We calculate mean nearest-neighbour distance and surface energy for 7 films that contain tin with rigid-ion Morse, using LAMMPS 22 Jul 2025, and list them below.

```
crystal       crystal structure    film  mean nearest-neighbour distance (Å)  surface energy (J/m²)
Ba2SnO4(001)             I4/mmm  13.4 Å                               2.2689                    0.6
Ca2SnO4(010)               Pbam  14.5 Å                               2.1181                    1.5
CaSnO3(0001)                R-3  20.3 Å                               2.0837                    1.0
SnO2(110)                rutile  13.5 Å                               2.0098                    1.9
ZnSnO3(0001)                R-3  18.7 Å                               2.0008                    0.9
GeSnO4(100)                Cmmm   9.8 Å                               1.8860                    2.2
SnSiO4(110)            I4_1/amd   9.3 Å                               1.6909                    2.1
```

The surface energy ranges from 0.6 J/m² for Ba2SnO4(001) to 2.2 J/m² for GeSnO4(100). A larger mean nearest-neighbour distance mostly comes with a lower surface energy. Not every pair follows the rule. The mean nearest-neighbour distance of Ca2SnO4(010) is larger than that of ZnSnO3(0001), 2.1181 Å against 2.0008 Å, yet its surface energy, 1.5 J/m², is higher than that of ZnSnO3(0001), 0.9 J/m². The mean nearest-neighbour distance hardly separates SnO2(110) (2.0098 Å) from ZnSnO3(0001) (2.0008 Å), yet the surface energy does: 1.9 J/m² for the first, 0.9 J/m² for the second.